### Crystals that contain cadmium: calculated formation energy and volume per atom

Using UPET 0.3.1, we computed the formation energy and volume per atom of 12 crystals that contain cadmium at the PET-MAD-S 1.6 level. The results are listed in the table.

```
crystal         structure  formation energy (eV/atom)  volume per atom (Å³)
Na6CdCl8            Fm-3m                       -1.97                 23.39
CsCdBr3          P6_3/mmc                       -1.62                 35.08
Mg3CdS4              P3m1                       -1.46                 23.36
AlCdS2Cl             P2/m                       -0.96                 22.73
Be3CdHgSe5           Imm2                       -0.71                 21.45
Cd3TeSeS             Imm2                       -0.70                 29.61
Zn3CdTe3S            Pmm2                       -0.64                 27.47
CdPbTeSe              R3m                       -0.56                 28.73
Cd2AsCl               R3m                       -0.53                 29.27
AlGa2Cd3Bi3Te3         Cm                       -0.29                 33.67
HfZnCdPd             Pmmm                       -0.28                 17.54
SrCd4Ir              Pmma                       -0.20                 23.75
```

The formation energy and the volume per atom vary largely independently of one another in the present data.